Calculated density of states near the Fermi level and lattice parameter a of crystals with the Heusler structure

The table below gives calculated values of the density of states near the Fermi level and lattice parameter a for 9 crystals with the Heusler structure. All calculations used WC as implemented in GPAW.

```
crystal  DOS within 0.2 eV of the Fermi level (states/eV per atom)   a (Å)
GaPt2Re                                                        1.2  6.2336
GaPt2W                                                         0.8  6.2736
MgGaNi2                                                        0.6  5.8591
MgNi2Sn                                                        0.5  6.0986
Mg2PdPt                                                        0.4  6.2873
ZrCdCu2                                                        0.3  6.3101
AlCu2Pt                                                        0.3  5.9416
Mg2ZnPd                                                        0.3  6.3838
VAlFe2                                                         0.1  5.6649
```

Among the crystals listed, the largest lattice parameter a is found for Mg2ZnPd, at 6.3838 Å, while VAlFe2 has the smallest, at 5.6649 Å. For these crystals, knowing the lattice parameter a gives little indication of the density of states near the Fermi level.